This table contains the distance to the site's neighbours and change in volume per atom of 8 point defects in crystals that contain silicon. All values were obtained from calculations with PBEsol in VASP.

| crystal | crystal structure | defect | mean distance to neighbours (Å) | change in volume (%) |
|---|---|---|---|---|
| TiSi5C6 | P3m1 | 6.67% P | 1.8272 | −0.372 |
| HfTiSi2 | P2_1/m | 12.5% Sc, −0.8% biaxial strain in the (001) plane | 2.6817 | 0.251 |
| Si4Sn | C2/m | Bi-doped, cell of 30 atoms | 2.6857 | 0.405 |
| TiSiC2 | P6_3mc | 12.5% Sb | 2.0854 | 1.829 |
| ZrTi3Si3Ge | Pm | 16.7% Sb, +2.4% biaxial strain in the (001) plane | 2.7592 | 2.349 |
| ZrTiSi4 | F222 | 25% As | 2.9125 | 2.441 |
| Mg6SiGe2 | Immm | 25% Sb | 2.9128 | 3.102 |
| TiNiSi2 | P4/mmm | 25% Zr | 2.7022 | 3.764 |

On the whole, the change in volume per atom is larger where the distance to the site's neighbours is larger. ZrTiSi4 with 25% As departs from this tendency: its distance to the site's neighbours is larger than that of TiNiSi2 with 25% Zr (2.9125 Å against 2.7022 Å), yet its change in volume per atom is smaller (2.441 % against 3.764 %). Of the crystals in the table, Mg6SiGe2 with 25% Sb has the largest distance to the site's neighbours (2.9128 Å) and TiSi5C6 with 6.67% P the smallest (1.8272 Å).